### Elastic constant C11, density and formation energy for crystals that contain vanadium

The table lists 18 crystals that contain vanadium with their elastic constant C11, density and formation energy. All values were calculated with HSE06 in the unnamed code.

| crystal | structure | C11 (GPa) | density (g/cm³) | formation energy (eV/atom) |
|---|---|---|---|---|
| VAu3 | Cu3Au type | 164 | 15.24 | -0.137 |
| VW2N3 | R32 | 721 | 13.44 | -0.528 |
| Ta2VC3 | P-3m1 | 643 | 12.09 | -0.647 |
| V2FeW | Heusler | 485 | 10.99 | 0.219 |
| TaV2 | cubic Laves | 261 | 10.61 | -0.169 |
| VMo7 | P4/mmm | 441 | 9.93 | -0.064 |
| TaV2N3 | R32 | 675 | 9.80 | -1.289 |
| NbVMo2 | F-43m | 400 | 9.13 | -0.079 |
| NbVMo2 | P4/mmm | 323 | 9.11 | -0.092 |
| VMo2N3 | R32 | 701 | 8.43 | -0.632 |
| Nb2V | I4/mmm | 267 | 8.04 | 0.052 |
| V2In | I4/mmm | 266 | 7.63 | -0.045 |
| V3Mo | P4/mmm | 158 | 7.61 | -0.064 |
| V3MoN4 | P-6m2 | 741 | 7.29 | -1.085 |
| ZrV2 | cubic Laves | 132 | 6.63 | 0.118 |
| NbV3C4 | Pm-3m | 712 | 6.51 | -0.514 |
| ZrV3C4 | Pm-3m | 612 | 6.21 | -0.471 |
| VMoSi2C4 | P3m1 | 385 | 4.75 | 0.061 |

A higher formation energy tends to go with a lower elastic constant C11. The rule does not hold for every pair. V2FeW and VAu3 go against this tendency. V2FeW has the higher formation energy of the two (0.219 eV/atom against -0.137 eV/atom). Yet its elastic constant C11 is higher (485 GPa against 164 GPa). For the 4 crystals that contain nitrogen, the elastic constant C11 averages 710 GPa. For all others it averages 375 GPa. The elastic constant C11 ranges from 132 GPa for ZrV2 to 741 GPa for V3MoN4.